# Calculated mean nearest-neighbour distance and effective hole mass of crystals that contain yttrium

Here we compare 8 crystals that contain yttrium. For each, the table gives the mean nearest-neighbour distance and effective hole mass. These were calculated with PBEsol, using Quantum ESPRESSO 7.5.

```
crystal	structure	mean nearest-neighbour distance (Å)	hole mass (mₑ)
YGaN2	P-4m2	2.065	1.375
YSc2In2N5	R-3m	2.296	0.413
La4Y2O9	R3	2.327	2.436
Y3ScPt4Sb4	P-43m	2.776	0.134
YInN2	I4_1/amd	2.297	0.624
YScAl2N4	R-3m	2.164	0.456
YScAl2N4	C2	2.088	0.410
YSc2Al2N5	R-3m	2.171	0.442
```

Of all crystals in the table, Y3ScPt4Sb4 has the largest mean nearest-neighbour distance, at 2.776 Å. The smallest mean nearest-neighbour distance belongs to YGaN2, at 2.065 Å. In this table, knowing the mean nearest-neighbour distance of a crystal tells us little about its effective hole mass. YGaN2 and YScAl2N4 (C2) have nearly the same mean nearest-neighbour distance: 2.065 Å and 2.088 Å. Their effective hole mass differs clearly: 1.375 mₑ against 0.410 mₑ.

Calculations of this kind do not show whether all of these crystals can be made. Some of them exist only on paper.